## Band gap and mean nearest-neighbour distance across sheets that contain molybdenum

For 9 sheets that contain molybdenum I calculated the band gap and mean nearest-neighbour distance with r2SCAN+rVV10, using VASP, and collected the results in the table below.

| crystal | form | band gap (eV) | mean nearest-neighbour distance (Å) |
|---|---|---|---|
| WMoSeS3 | single layer | 1.82 | 2.4211 |
| WMoTe3Se | single layer | 1.28 | 2.6280 |
| Mo2Te3S | 2 layers | 0.73 | 2.5646 |
| TaMoSe3S | single layer | 0.00 | 2.4849 |
| ReMoSe4 | 2 layers | 0.00 | 2.5072 |
| ReMoS4 | 2 layers | 0.00 | 2.3851 |
| MoPI | 2 layers | 0.00 | 2.5605 |
| TaMoS4 | single layer | 0.00 | 2.4260 |
| MoTeS | 2 layers | 0.00 | 2.5222 |

The mean nearest-neighbour distance ranges from 2.3851 Å for ReMoS4 up to 2.6280 Å for WMoTe3Se. If you compare the mean nearest-neighbour distance column with the band gap column, there is no clear pattern between them in this set. WMoSeS3 and TaMoS4 have nearly the same mean nearest-neighbour distance (2.4211 Å and 2.4260 Å), but their band gap differs clearly: 1.82 eV against 0.00 eV.